In the table below are the formation energy, mean nearest-neighbour distance and density of 10 crystals of space group I4mm. These values were not taken from elsewhere but calculated by us with MACE-MPA-0 in MACE 0.3.16.

```json
[
  {"crystal": "Ti2GePbO6", "formation energy (eV/atom)": -2.430, "mean nearest-neighbour distance (Å)": 1.957, "density (g/cm³)": 5.5},
  {"crystal": "BaHfCuO4", "formation energy (eV/atom)": -2.419, "mean nearest-neighbour distance (Å)": 2.104, "density (g/cm³)": 7.6},
  {"crystal": "ZnSnO2", "formation energy (eV/atom)": -1.424, "mean nearest-neighbour distance (Å)": 2.129, "density (g/cm³)": 5.5},
  {"crystal": "Zr2Nb3C2N3", "formation energy (eV/atom)": -1.056, "mean nearest-neighbour distance (Å)": 2.204, "density (g/cm³)": 7.5},
  {"crystal": "BaTiTeO2", "formation energy (eV/atom)": -2.136, "mean nearest-neighbour distance (Å)": 2.355, "density (g/cm³)": 6.0},
  {"crystal": "Zn2FeRu3Ge2", "formation energy (eV/atom)": -0.081, "mean nearest-neighbour distance (Å)": 2.571, "density (g/cm³)": 9.7},
  {"crystal": "Cu2AuPdSn2", "formation energy (eV/atom)": -0.180, "mean nearest-neighbour distance (Å)": 2.692, "density (g/cm³)": 10.2},
  {"crystal": "InCu2AgAu2", "formation energy (eV/atom)": -0.019, "mean nearest-neighbour distance (Å)": 2.699, "density (g/cm³)": 11.5},
  {"crystal": "TiTaCu2Ag", "formation energy (eV/atom)": 0.080, "mean nearest-neighbour distance (Å)": 2.709, "density (g/cm³)": 10.1},
  {"crystal": "Sr4BiSb4P3", "formation energy (eV/atom)": -0.616, "mean nearest-neighbour distance (Å)": 2.735, "density (g/cm³)": 5.0}
]
```

The largest mean nearest-neighbour distance in the table belongs to Sr4BiSb4P3 (2.735 Å), and the smallest to Ti2GePbO6 (1.957 Å). In most cases, the crystals whose mean nearest-neighbour distance is larger are also those whose formation energy is higher. The comparison between Sr4BiSb4P3 and Zn2FeRu3Ge2 runs the other way. Although the mean nearest-neighbour distance of Sr4BiSb4P3 is larger, at 2.735 Å against 2.571 Å, its formation energy is lower, at -0.616 eV/atom against -0.081 eV/atom.